**Values of lattice parameter a and Debye temperature for crystals of space group P-4m2**

Each row of the table is one of 9 crystals of space group P-4m2. The columns hold lattice parameter a and Debye temperature, and these were computed in SIESTA 5.4.2 with RPBE.

\begin{tabular}{lrr}
\hline
crystal & a (Å) & elastic Debye temperature (K) \\
\hline
Ge2SnPb & 4.56 & 197.2 \\
Hg4TeS3 & 4.37 & 162.6 \\
NbGe2Sn & 4.37 & 122.4 \\
In2AsP & 4.36 & 255.4 \\
Cd2SeS & 4.32 & 199.6 \\
Al2SbAs & 4.27 & 325.1 \\
SiGe2Sn & 4.23 & 315.7 \\
Mg2SeS & 4.20 & 312.4 \\
Zn2SeS & 3.99 & 275.1 \\
\hline
\end{tabular}

The highest Debye temperature in this set belongs to Al2SbAs, and the lowest Debye temperature belongs to NbGe2Sn. Their values are 325.1 K and 122.4 K. Compare the columns for Debye temperature and lattice parameter a. Where the Debye temperature is higher, the lattice parameter a is mostly smaller. Al2SbAs and Zn2SeS go against this tendency. Al2SbAs has the higher Debye temperature of the two (325.1 K and 275.1 K), but its lattice parameter a of 4.27 Å is larger than that of Zn2SeS, which is 3.99 Å.